### Volume per atom and density for crystals of space group R3c

The volume per atom and density of 17 crystals of space group R3c in this table come from SevenNet-l3i5 calculations in SevenNet 0.13.0. Mean atomic masses come from the formulas, not from the calculations.

```
crystal   mean atomic mass (u)  volume per atom (Å³)  density (g/cm³)
PbGeO3                   65.57                  11.8             9.21
SnPbO3                   74.78                  14.2             8.76
GaBiO3                   65.34                  12.5             8.65
HfNiO3                   57.04                  11.4             8.29
HfZnO3                   58.37                  11.9             8.15
LuAlO3                   49.99                  10.3             8.05
NaTaO3                   50.39                  12.2             6.84
ZnGeO3                   37.20                  10.0             6.20
Ag3AsSe3                 90.78                  24.9             6.06
Cu3AsSe3                 71.78                  20.2             5.89
SrHgF3                   69.04                  19.6             5.85
YGaO3                    41.33                  11.8             5.83
ZrNiO3                   39.58                  11.7             5.61
YTiO3                    36.95                  12.2             5.02
TiNiO3                   30.91                  10.4             4.94
VCrO3                    30.19                  10.5             4.77
ScAlO3                   23.99                  10.0             3.96
```

Where the mean atomic mass is higher, the density is usually higher too. An exception: Ag3AsSe3 has a higher mean atomic mass than GaBiO3 (90.78 u against 65.34 u), while its density is lower (6.06 g/cm³ against 8.65 g/cm³). Density is mean atomic mass over volume per atom. For Ag3AsSe3 the mass is larger, but the volume, 24.9 Å³ against 12.5 Å³ for GaBiO3, is larger still. So Ag3AsSe3 is less dense. Cu3AsSe3 is also an exception. Its mean atomic mass is higher than that of HfNiO3 (71.78 u against 57.04 u), yet its density is lower (5.89 g/cm³ against 8.29 g/cm³). More room per atom explains why Cu3AsSe3 is less dense than HfNiO3 even with heavier atoms: the volume per atom is 20.2 Å³ for Cu3AsSe3 and 11.4 Å³ for HfNiO3. Replacing one element by the next in its group raises the density at each step: TiNiO3 4.94 g/cm³, ZrNiO3 5.61 g/cm³, HfNiO3 8.29 g/cm³.